The maximum atomic spin moment and maximum gap near the Fermi level given below were computed for 10 point defects in crystals that contain oxygen at the LDA level, with VASP 6.6.1 used for all runs. Geometries were taken from a previous relaxation with PBE.

| crystal | crystal structure | defect | max. spin moment of an atom (μB) | max. gap near the Fermi level (eV) |
|---|---|---|---|---|
| GeSnO4 | Pmn2_1 | Ge vacancy, cell of 23 atoms | 0.605 | 1.0 |
| TiSiO4 | I-4 | Li interstitial, cell of 25 atoms | 0.592 | 3.8 |
| ZrO2 | P2_1/c | 12.5% Nb | 0.573 | 3.1 |
| ScAlGa2O6 | Cm | Ga vacancy (site 2 of 2), cell of 29 atoms | 0.494 | 2.7 |
| Mg2SiGeO6 | R3 | Ge vacancy, cell of 39 atoms | 0.452 | 3.6 |
| AlInCdO4 | R3m | In vacancy, cell of 27 atoms | 0.357 | 1.1 |
| LiNbO3 | R-3 | Pb-doped, cell of 40 atoms | 0.312 | 2.6 |
| YAlO3 | R3 | 8.33% P | 0.303 | 2.5 |
| CsRbCl2O6 | R3m | Te-doped, cell of 30 atoms | 0.193 | 4.0 |
| KO | P-62m | Cl-doped, cell of 36 atoms | 0.170 | 2.2 |

The smallest maximum gap near the Fermi level is obtained for the Ge vacancy in GeSnO4 (1.0 eV) and the largest maximum gap near the Fermi level for Te-doped CsRbCl2O6 (4.0 eV). In this set of crystals, maximum gap near the Fermi level and maximum atomic spin moment do not appear to be related in any clear way.